Calculated formation energy and maximum atomic spin moment: crystals that contain ruthenium

This table gives calculated values of the formation energy and maximum atomic spin moment for 8 crystals that contain ruthenium. All values come from LDA calculations run in GPAW.

```
crystal	formation energy (eV/atom)	max. spin moment of an atom (μB)
La2ScRuO6 (Fm-3m)	-3.103	0.3
Ba2TaRuO6 (P4/mmm)	-2.816	0.4
CoRuAs (P4/nmm)	-0.115	0.4
La2RuBiO6 (Fm-3m)	-2.148	0.6
AlRuBi2O6 (I4/m)	-1.757	0.7
CoIrRu (P3m1)	0.092	1.0
FeRu (Cmmm)	0.343	2.3
FeCoRuSi (F-43m)	-0.322	2.6
```

The maximum atomic spin moment ranges from 0.3 μB for La2ScRuO6 to 2.6 μB for FeCoRuSi. The formation energy and the maximum atomic spin moment tend to move together in this table, although not every pair of crystals follows the pattern. Not every pair fits. Take CoRuAs (formation energy -0.115 eV/atom, maximum atomic spin moment 0.4 μB) and AlRuBi2O6 (formation energy -1.757 eV/atom, maximum atomic spin moment 0.7 μB): CoRuAs has the higher formation energy, yet its maximum atomic spin moment is smaller. Among the crystals in the table, 4 contain oxygen. Their mean maximum atomic spin moment is 0.5 μB, compared with 1.6 μB for all others.